# Crystals of space group Fm-3m compared by lattice parameter a, band gap and formation energy

The table below gives the calculated lattice parameter a, band gap and formation energy of 7 crystals of space group Fm-3m, obtained with MS2 in GPAW.

| crystal | a (Å) | band gap (eV) | formation energy (eV/atom) |
|---|---|---|---|
| AlRe3 | 6.1090 | 0.000 | 0.02 |
| V3Al | 6.0331 | 0.000 | −0.13 |
| Ag2SiF6 | 7.6910 | 2.449 | −2.02 |
| BaSrHf2O6 | 8.2970 | 3.909 | −3.38 |
| Cs2SiF6 | 8.9004 | 7.745 | −3.07 |
| Rb2SiF6 | 8.4519 | 7.833 | −3.06 |
| K2SiF6 | 8.0749 | 8.089 | −3.05 |

The lattice parameter a generally runs against the formation energy: where one is higher, the other is usually smaller. One exception is AlRe3, whose formation energy of 0.02 eV/atom is higher than the −0.13 eV/atom of V3Al, whilst its lattice parameter a, 6.1090 Å, is larger than 6.0331 Å. The formation energy decreases step by step along K2SiF6 −3.05 eV/atom, Rb2SiF6 −3.06 eV/atom, Cs2SiF6 −3.07 eV/atom, in which only one element changes down its group.